Computed defect formation energy, density of states near the Fermi level and outward shift of the neighbours of selected point defects in crystals that contain silicon

For 6 point defects in crystals that contain silicon, the defect formation energy, density of states near the Fermi level and outward shift of the neighbours were calculated with PBEsol using Quantum ESPRESSO, and the results are given below.

\begin{tabular}{lrrrrr}
\hline
crystal & crystal structure & defect & defect formation energy (eV) & DOS within 0.4 eV of the Fermi level (states/eV per atom) & mean outward shift of neighbours (Å) \\
\hline
WMoSi4 & C2/m & W vacancy, cell of 35 atoms & 3.3 & 0.130 & 0.0 \\
LaMnSi & P4/nmm & La-on-Mn antisite, cell of 24 atoms & 2.7 & 0.957 & 0.4 \\
Cr6InSi & Pm-3 & In vacancy, cell of 31 atoms & 1.8 & 0.807 & -0.2 \\
Si4GeC3 & P-43m & Ge-on-Si antisite, cell of 32 atoms & 0.8 & 0.113 & 0.1 \\
Si5C & I-4m2 & Si vacancy (site 1 of 3), cell of 29 atoms & 0.5 & 0.054 & -0.4 \\
CdSiAs2 & R3m & Si vacancy, cell of 27 atoms & -0.3 & 0.269 & -0.5 \\
\hline
\end{tabular}

Among these crystals, the outward shift of the neighbours is largest for the La-on-Mn antisite in LaMnSi (0.4 Å) and smallest for the Si vacancy in CdSiAs2 (-0.5 Å). The defect formation energy and the outward shift of the neighbours tend to rise together: a higher defect formation energy usually goes with a larger outward shift of the neighbours. The tendency does not hold for the W vacancy in WMoSi4 and the La-on-Mn antisite in LaMnSi. Although the defect formation energy of the W vacancy in WMoSi4 is higher (3.3 eV against 2.7 eV), its outward shift of the neighbours is smaller (0.0 Å against 0.4 Å). The defect energies are for neutral defects, with atoms exchanged with the pure elements.